# Band gaps of crystals of space group Fm-3m that contain hydrogen

Here are 13 crystals of space group Fm-3m that contain hydrogen, with their band gaps as calculated with PBE using FLEUR MaX-R8.1. The structures themselves come from an earlier relaxation with PBEsol. No calculation was needed for the mean atomic mass, which the formula determines.

```
crystal,mean atomic mass (u),band gap (eV)
K2NaAlH6,13,2.482
YH3,23,0.000
Rb2MgZnH6,27,0.327
Mg2OsH6,27,3.339
Cs2LiAlH6,31,2.285
Ca2OsH6,31,2.727
Cs2NaAlH6,32,2.311
LaH3,35,0.000
Cs2AlAgH6,41,0.000
Sr2OsH6,41,2.436
Cs2AlInH6,41,0.416
MgZnTl2H6,50,0.899
Ba2OsH6,52,1.966
```

In the series Mg2OsH6 3.339 eV, Ca2OsH6 2.727 eV, Sr2OsH6 2.436 eV, Ba2OsH6 1.966 eV, only one element changes, moving down its group, and the band gap drops every time. No clear pattern links band gap and mean atomic mass among these crystals. K2NaAlH6 and Sr2OsH6 have nearly the same band gap, 2.482 eV and 2.436 eV, but clearly different mean atomic masses: 13 u and 41 u. Among the 4 crystals that contain osmium, the mean band gap is 2.617 eV. For all the others it is 0.969 eV. As a rule, PBE gives band gaps that are smaller than those found by measurement.